## Ionisation energy, minimum direct gap and mean nearest-neighbour distance for a set of films with (110) faces

Using SIESTA and PBEsol+D3, we calculated the ionisation energy, minimum direct gap and mean nearest-neighbour distance of 8 films with (110) faces, and the table that follows lists them for each crystal.

| crystal | crystal structure | film | ionisation energy (eV) | minimum direct gap (eV) | mean nearest-neighbour distance (Å) |
|---|---|---|---|---|---|
| In2Ge2O7(110) | C2/m | 16.0 Å | 7.293 | 1.567 | 1.8473 |
| ZnS(110) | zinc blende | 5.8 Å | 6.028 | 2.770 | 2.2863 |
| ZnO(110) | zinc blende | 9.7 Å | 5.885 | 1.367 | 1.9244 |
| Sn2IF3(110) | Cmcm | 12.2 Å | 5.376 | 2.730 | 2.3831 |
| CdTe(110) | zinc blende | 4.6 Å | 5.362 | 2.194 | 2.7582 |
| GaCuSe2(110) | I-42d | 7.9 Å | 5.135 | 1.279 | 2.3791 |
| RbCl(110) | CsCl type | 13.7 Å | 5.117 | 4.700 | 3.3322 |
| RbI(110) | CsCl type | 12.3 Å | 4.763 | 3.337 | 3.7476 |

If you plot the minimum direct gap against the mean nearest-neighbour distance, most points follow a rising trend, so a larger mean nearest-neighbour distance usually means a larger minimum direct gap. Not every pair follows the trend. Compare CdTe(110) and ZnS(110): the mean nearest-neighbour distance is 2.7582 Å for CdTe(110) and 2.2863 Å for ZnS(110), while the minimum direct gap is 2.194 eV and 2.770 eV, so here the minimum direct gap is smaller for the crystal whose mean nearest-neighbour distance is larger.